### Crystals that contain palladium: calculated Sommerfeld coefficient, maximum lasting d-shell moment and maximum instantaneous d-shell moment

The Sommerfeld coefficient, maximum lasting d-shell moment and maximum instantaneous d-shell moment given here for 21 crystals that contain palladium were obtained by calculation, with PBEsol+DMFT as the method and w2dynamics as the code. Before these calculations, the crystal structures had been relaxed with a different method, r2SCAN. The calculations assume a paramagnet at 600 K.

```
crystal	structure	Sommerfeld coefficient γ (mJ/(K²·mol of atoms))	max. lasting moment of a d shell (μB)	max. instantaneous moment of a d shell (μB)
CuPd2Sn	Heusler	0.838	0.00	0.657
PdGe	zinc blende	1.067	0.00	0.778
Pd3Sn	Fm-3m	0.877	0.01	0.674
InAuPd2	P4/mmm	0.427	0.01	0.666
Pd3Sn	I4/mmm	0.711	0.02	0.676
AlCuPd2	Heusler	0.831	0.02	0.661
In3NiPd	P3m1	0.821	0.03	0.954
PdTe	rock salt	1.500	0.04	0.779
AlPd3	Cu3Au type	1.505	0.04	0.697
AuPd	P4/mmm	1.340	0.04	0.647
CuPd2	I4/mmm	2.786	0.07	0.638
PdPt3	I4/mmm	4.672	0.08	0.788
PdPt	R-3m	4.179	0.10	0.742
Ti2Pd	I4/mmm	1.688	0.11	1.665
CaPdS2O	Cmcm	1.835	0.19	0.964
PdRh2	Immm	5.275	0.22	1.319
TiPdTe4	P-3m1	1.413	0.23	1.556
TiPd	Pmma	3.533	0.31	1.677
Pd4Mo	I4/m	2.414	0.37	1.900
PdRuO2	R-3m	2.968	0.41	1.502
Cu2PdPtO4	P2/m	4.498	0.56	0.972
```

As a broad tendency, the crystals with a larger maximum lasting d-shell moment are also the ones with a larger Sommerfeld coefficient, though not in every case. The tendency does not hold for TiPdTe4 and CuPd2. Here the crystal with the larger maximum lasting d-shell moment is TiPdTe4 (0.23 μB against 0.07 μB), but the Sommerfeld coefficient of TiPdTe4 (1.413 mJ/(K²·mol of atoms)) is smaller than that of CuPd2 (2.786 mJ/(K²·mol of atoms)).